For 10 crystals that contain nickel I have put together the density of states near the Fermi level, density and mean nearest-neighbour distance below. None of these numbers are measured. They come from PBEsol calculations run in GPAW 26.7.0.

| crystal | structure | DOS within 0.2 eV of the Fermi level (states/eV per atom) | density (g/cm³) | mean nearest-neighbour distance (Å) |
|---|---|---|---|---|
| GaNi3Hg2 | P4/mmm | 0.52 | 12.851 | 2.5778 |
| FeCoNi5Pd | P4/mmm | 1.31 | 9.559 | 2.4655 |
| Ni3Ge2 | P-6m2 | 0.47 | 8.411 | 2.3391 |
| NiCuAgSn | Pmm2 | 0.41 | 9.787 | 2.6250 |
| Ni2CuSn | P-6m2 | 0.56 | 8.386 | 2.4029 |
| MnCoNiPd | Pmm2 | 0.89 | 9.472 | 2.4656 |
| CoNiCuSn | F-43m | 0.88 | 9.717 | 2.5532 |
| Fe2CoNi | I4/mmm | 1.16 | 8.746 | 2.4741 |
| Ga2NiPt | P4/mmm | 0.45 | 12.207 | 2.5559 |
| Ni2TeO | P3m1 | 0.89 | 7.364 | 2.0287 |

GaNi3Hg2 has the highest density in the table, at 12.851 g/cm³. The lowest density belongs to Ni2TeO, at 7.364 g/cm³. There is a tendency for a larger mean nearest-neighbour distance to go with a higher density. It is a tendency, not a strict rule. Compare Fe2CoNi with FeCoNi5Pd: the mean nearest-neighbour distance is 2.4741 Å for Fe2CoNi and 2.4655 Å for FeCoNi5Pd, so Fe2CoNi has the larger mean nearest-neighbour distance. Even so, its density of 8.746 g/cm³ is lower than the 9.559 g/cm³ of FeCoNi5Pd. The mean nearest-neighbour distance is almost identical for CoNiCuSn and Ga2NiPt, at 2.5532 Å and 2.5559 Å. Their density is not: 9.717 g/cm³ for CoNiCuSn and 12.207 g/cm³ for Ga2NiPt.